Minimum direct gap, electron affinity and ionisation energy of films that contain tin

The minimum direct gap, electron affinity and ionisation energy shown here for 11 films that contain tin were obtained by calculation, with PBE+D3 as the method and CP2K as the program. The geometry of each crystal comes from an earlier relaxation with PBEsol.

```
crystal,crystal structure,film,minimum direct gap (eV),electron affinity (eV),ionisation energy (eV)
SnSiO4(110),C222_1,15.3 Å,2.8,5.90,8.52
SnO2(010),Pbca,14.5 Å,1.4,6.90,8.23
GeSnO4(010),Cmmm,13.1 Å,1.0,6.40,7.37
CdSnO3(0001),R-3,20.0 Å,1.4,5.11,6.50
Cd2SnO4(010),Pbam,10.0 Å,0.7,5.23,5.95
SnPbOF2(100),Pmmn,15.9 Å,2.5,3.48,5.93
Si3GeSn2(11-20),P3m1,"4.1 Å, H-capped",2.0,3.00,5.03
Ge3Sn(11-20),R3m,"6.3 Å, H-capped",1.4,3.63,4.69
SiGe2Sn(010),Fmm2,"9.9 Å, H-capped",0.8,3.94,4.55
Mg2SiSnN4(100),I-4,4.7 Å,0.9,3.65,4.44
SiGe3Sn2(11-20),P3m1,"8.4 Å, H-capped",1.2,3.28,4.24
```

The largest electron affinity in the table belongs to SnO2(010), at 6.90 eV, and the smallest to Si3GeSn2(11-20), at 3.00 eV. There is a tendency here: where the electron affinity is larger, the ionisation energy is mostly higher as well. One exception is SiGe2Sn(010) compared with SnPbOF2(100). Although the electron affinity of SiGe2Sn(010) is larger, at 3.94 eV against 3.48 eV, its ionisation energy of 4.55 eV is lower than the 5.93 eV of SnPbOF2(100). A second exception concerns Mg2SiSnN4(100) and Si3GeSn2(11-20). Mg2SiSnN4(100) has the larger electron affinity, 3.65 eV against 3.00 eV, yet its ionisation energy is lower than that of Si3GeSn2(11-20), 4.44 eV against 5.03 eV. The 6 crystals that contain oxygen have a mean electron affinity of 5.50 eV, the others one of 3.50 eV.